Minimum direct gaps of crystals that contain lithium

Here are 10 crystals that contain lithium together with their minimum direct gaps. These values are calculated, not measured: the method is rev-vdW-DF2, and the program is CP2K. Before these calculations, the crystal structures had been relaxed with PBEsol. The mean atomic mass is not a result of the calculations. It follows directly from the chemical formula.

```
crystal        structure  mean atomic mass (u)  minimum direct gap (eV)
Li2ScRhO4          P-3m1                  28.2                     1.29
NaLiNb2O6             R3                  31.2                     3.22
LiAgF4            P2_1/c                  31.8                     1.74
Li4TaNb2BiO12         R3                  39.8                     2.17
LiTaO3              Cmcm                  47.2                     3.85
LiTaO3               R3c                  47.2                     3.88
LiTaO3            P4/mbm                  47.2                     2.90
LiHf2InO6           Pmm2                  57.5                     2.30
LiInSe2            I-42d                  69.9                     1.58
LiBiTeSe          Pmn2_1                 105.6                     1.07
```

The minimum direct gap ranges from 1.07 eV for LiBiTeSe up to 3.88 eV for LiTaO3 (R3c). Plotting minimum direct gap against mean atomic mass for this table would show a scatter without a clear trend. The mean atomic mass alone does not settle the minimum direct gap. For NaLiNb2O6 and LiAgF4, the mean atomic mass is 31.2 u and 31.8 u, nearly equal, but the minimum direct gap is 3.22 eV and 1.74 eV. Among the crystals, 7 contain oxygen. Their minimum direct gap averages 2.80 eV, and that of the other crystals averages 1.46 eV.